All the values in the table below come from calculations, not measurements: PBE in GPAW 26.7.0 was used to work out the substitution energy, maximum gap near the Fermi level and change in volume per atom of 6 point defects in crystals that contain silicon.

| crystal | crystal structure | defect | substitution energy (eV) | max. gap near the Fermi level (eV) | change in volume (%) |
|---|---|---|---|---|---|
| Li2MoSiTe6 | Cm | Se-doped, cell of 30 atoms | -0.647 | 0.225 | -1.1 |
| Si3Ge2 | R-3m | P-doped, cell of 30 atoms | 0.390 | 0.453 | -0.6 |
| Si | diamond | P-doped, cell of 54 atoms | 0.228 | 0.517 | -0.5 |
| SiGe | zinc blende | As-doped, cell of 32 atoms | 0.641 | 0.460 | 0.1 |
| Si4SnC5 | P3m1 | Bi-doped, cell of 40 atoms | 2.926 | 0.256 | 1.3 |
| SiC | zinc blende | Ga-doped, cell of 32 atoms | 2.607 | 1.392 | 1.4 |

- Of the crystals in the table, Ga-doped SiC has the largest change in volume per atom, at 1.4 %, and Se-doped Li2MoSiTe6 has the smallest, at -1.1 %.
- The change in volume per atom and the substitution energy tend to rise together in this table, although not without exception.
- Not every pair follows this. The substitution energy of P-doped Si (0.228 eV) is lower than that of P-doped Si3Ge2 (0.390 eV), even though P-doped Si has a larger change in volume per atom, -0.5 % against -0.6 %.

Each defect is neutral, and its energy is given for atoms exchanged with the pure elements.